### Films with (100) faces compared by density of states near the Fermi level and work function

Here we compare 7 films with (100) faces by their density of states near the Fermi level and work function. The values are not measured but calculated, with r2SCAN in VASP. All structures had first been relaxed with PBEsol, and the calculations were then done on them.

| crystal | crystal structure | film | DOS within 0.2 eV of the Fermi level (states/eV per atom) | work function (eV) |
|---|---|---|---|---|
| NiPtSi2(100) | Pmn2_1 | 14.0 Å | 0.33 | 4.922 |
| YNi2B2C(100) | I4/mmm | 3.5 Å | 0.47 | 4.371 |
| YCo2Ge2(100) | I4/mmm | 7.8 Å | 0.77 | 4.265 |
| ZrTaIr2Si2(100) | Pmn2_1 | 3.9 Å | 0.60 | 4.152 |
| ZrHf3Ta2Si4(100) | – | 14 Å, Zr at the surface | 0.66 | 3.732 |
| Nb2C(100) | – | 11 Å, Nb at the surface | 0.59 | 3.280 |
| CaSi(100) | Cmcm | 4.5 Å | 1.02 | 3.183 |

As a rule, though not always, the crystals whose density of states near the Fermi level is higher are those whose work function is smaller. Compare YCo2Ge2(100) with Nb2C(100). The density of states near the Fermi level of YCo2Ge2(100) is 0.77 states/eV per atom, that of Nb2C(100) 0.59 states/eV per atom, and yet the work function of YCo2Ge2(100) (4.265 eV) is larger than that of Nb2C(100) (3.280 eV).